**Crystals that contain calcium compared by mean nearest-neighbour distance, formation energy, Debye temperature and longitudinal speed of sound**

The table lists mean nearest-neighbour distance, formation energy, Debye temperature and longitudinal speed of sound for 9 crystals that contain calcium, calculated with PET-OMat-S in UPET.

| crystal | mean nearest-neighbour distance (Å) | formation energy (eV/atom) | elastic Debye temperature (K) | longitudinal speed of sound (km/s) |
|---|---|---|---|---|
| CaSi6 (Cmcm) | 2.489 | -0.053 | 489.88 | 6.88 |
| CaZrC4 (C2/m) | 1.664 | -0.068 | 484.35 | 6.52 |
| Ca3Ag3AsP2 (P3) | 2.793 | -0.767 | 328.05 | 4.72 |
| CaCoNiGe2 (I-4m2) | 2.513 | -0.487 | 326.86 | 4.75 |
| Sr2CaMgCu4As4 (C2/m) | 2.643 | -0.675 | 313.05 | 4.54 |
| Ca2Sn (antifluorite) | 3.277 | -0.619 | 258.92 | 4.36 |
| Ca2PH (P3m1) | 2.534 | -0.831 | 244.58 | 4.52 |
| SrCa5Li3Pt3 (Cm) | 2.785 | -0.515 | 190.58 | 3.11 |
| Sr7CaIn2Bi2 (Fmm2) | 3.423 | -0.504 | 149.69 | 2.84 |

The highest Debye temperature belongs to CaSi6, at 489.88 K, and the lowest Debye temperature to Sr7CaIn2Bi2, at 149.69 K. In this table, a higher Debye temperature usually comes with a higher longitudinal speed of sound. The tendency fails for Ca3Ag3AsP2 compared with CaCoNiGe2. Its Debye temperature is higher (328.05 K against 326.86 K), but its longitudinal speed of sound is lower (4.72 km/s against 4.75 km/s).